**Point defects in crystals that contain barium: substitution energy, change in volume per atom and gap between filled and empty levels**

For each of 6 point defects in crystals that contain barium, the table shows the substitution energy, change in volume per atom and gap between filled and empty levels. These figures were computed with r2SCAN, using the unnamed plane-wave code.

| crystal | crystal structure | defect | substitution energy (eV) | change in volume (%) | gap between filled and empty levels (eV) |
|---|---|---|---|---|---|
| Ba3SnO | Pm-3m | Ge-doped, cell of 35 atoms | 0.74 | −0.68 | 0.00 |
| BaSi2 | Pnma | Au-doped, cell of 48 atoms | 0.85 | 0.15 | 0.38 |
| BaNiO2 | Cmcm | Pt-doped, cell of 32 atoms | 1.22 | 1.89 | 0.74 |
| Ba2I2O | Ibam | P-doped, cell of 50 atoms | 5.78 | 2.62 | 0.92 |
| Ba3ZnN2O | P4/mmm | P-doped, cell of 28 atoms | −0.42 | 4.17 | 0.98 |
| Ba2LaTaO6 | R-3 | N-doped, cell of 30 atoms | 5.38 | 0.60 | 1.05 |

Where the change in volume per atom is larger, the gap between filled and empty levels is mostly larger too. Not every crystal fits. P-doped Ba2I2O has the larger change in volume per atom (2.62 %, against 0.60 % for N-doped Ba2LaTaO6) but the smaller gap between filled and empty levels (0.92 eV, against 1.05 eV). At one end of the gap between filled and empty levels column stands N-doped Ba2LaTaO6 with 1.05 eV. At the other end stands Ge-doped Ba3SnO with 0.00 eV. The defects carry no charge. Atoms removed or added are exchanged with the pure elements.